### Computed volume per atom and maximum atomic spin moment for crystals that contain germanium

We calculated the volume per atom and maximum atomic spin moment of 11 crystals that contain germanium. The method was PBE+U. The calculations ran in VASP. The mean atomic mass comes from the formula alone. No calculation was needed for it.

| crystal | structure | volume per atom (Å³) | mean atomic mass (u) | max. spin moment of an atom (μB) |
|---|---|---|---|---|
| GdMn6Ge6 | P6/mmm | 14.7 | 71 | 7.0 |
| Eu2LuGe3 | Fddd | 26.1 | 116 | 6.8 |
| Eu5Ge3B | P6_3/mcm | 28.2 | 110 | 6.8 |
| EuTiGe3O9 | P-6c2 | 14.6 | 40 | 6.7 |
| EuRh6Ge4 | P-6m2 | 16.1 | 96 | 6.7 |
| Sr3MnGe5O14 | P321 | 14.0 | 39 | 4.6 |
| Fe2Ge4Pb3O14 | P321 | 13.9 | 54 | 4.2 |
| Fe3GeO5 | Pmn2_1 | 12.2 | 36 | 3.7 |
| Ba2FeGe2O7 | P-42_1m | 17.1 | 49 | 3.7 |
| Na2NiGeO4 | Pc | 13.8 | 30 | 1.8 |
| RbVGe3O9 | P-6c2 | 15.4 | 36 | 0.0 |

No crystal in the table has a maximum atomic spin moment above that of GdMn6Ge6, which is 7.0 μB. No crystal has one below that of RbVGe3O9, which is 0.0 μB. As a rule, a higher mean atomic mass goes with a larger maximum atomic spin moment in this table. Compare Fe2Ge4Pb3O14 with EuTiGe3O9. Fe2Ge4Pb3O14 has a mean atomic mass of 54 u, EuTiGe3O9 one of 40 u. Still, Fe2Ge4Pb3O14 has a smaller maximum atomic spin moment, with 4.2 μB against 6.7 μB. 7 crystals in the table contain oxygen. Their mean maximum atomic spin moment is 3.5 μB. The mean for the others is 6.8 μB.